Point defects in crystals that contain silicon and their calculated maximum gap near the Fermi level, maximum shift of a host atom and outward shift of the neighbours

Below are the maximum gap near the Fermi level, maximum shift of a host atom and outward shift of the neighbours of 12 point defects in crystals that contain silicon. They were calculated with PBEsol. The program was GPAW.

| crystal | crystal structure | defect | max. gap near the Fermi level (eV) | max. shift of a host atom (Å) | mean outward shift of neighbours (Å) |
|---|---|---|---|---|---|
| Hf4Ti2SiGeO16 | P-4m2 | Ti-on-Hf antisite (site 1 of 3), cell of 24 atoms | 2.43 | 0.052 | -0.034 |
| Si3GeSn2N8 | Pm | Si-on-Sn antisite (site 2 of 2), cell of 28 atoms | 2.15 | 0.367 | -0.234 |
| Ge2SiN4 | P2_1/m | Si vacancy, cell of 27 atoms | 1.94 | 0.227 | 0.048 |
| Si3Ge3N8 | Pm | N vacancy (site 6 of 8), cell of 27 atoms | 1.19 | 0.193 | -0.052 |
| Si3C5 | P-43m | C vacancy (next to 4 C), cell of 31 atoms | 1.15 | 0.444 | 0.444 |
| Si5Ge3 | R3m | Si-on-Ge antisite (site 1 of 3), cell of 32 atoms | 0.45 | 0.039 | -0.033 |
| Si7Ge | P3m1 | Si vacancy (site 3 of 7), cell of 31 atoms | 0.43 | 0.673 | 0.370 |
| SiC | P3m1 | Si vacancy (site 3 of 5), cell of 39 atoms | 0.39 | 0.324 | 0.260 |
| SiGe2 | Imma | Ge-on-Si antisite, cell of 30 atoms | 0.36 | 0.041 | 0.041 |
| SiC5 | P3m1 | C vacancy (site 2 of 5), +0.75% biaxial strain in the (0001) plane, cell of 53 atoms | 0.33 | 1.521 | -0.403 |
| Si5Ge6Sn | Cm | Sn-on-Ge antisite (site 5 of 6), cell of 36 atoms | 0.27 | 0.135 | 0.124 |
| Mg2Si | antifluorite | Mg vacancy, cell of 23 atoms | 0.25 | 0.121 | 0.041 |

In this table, the maximum gap near the Fermi level and the outward shift of the neighbours show no clear relation. The maximum gap near the Fermi level ranges from 0.25 eV for the Mg vacancy in Mg2Si to 2.43 eV for the Ti-on-Hf antisite in Hf4Ti2SiGeO16.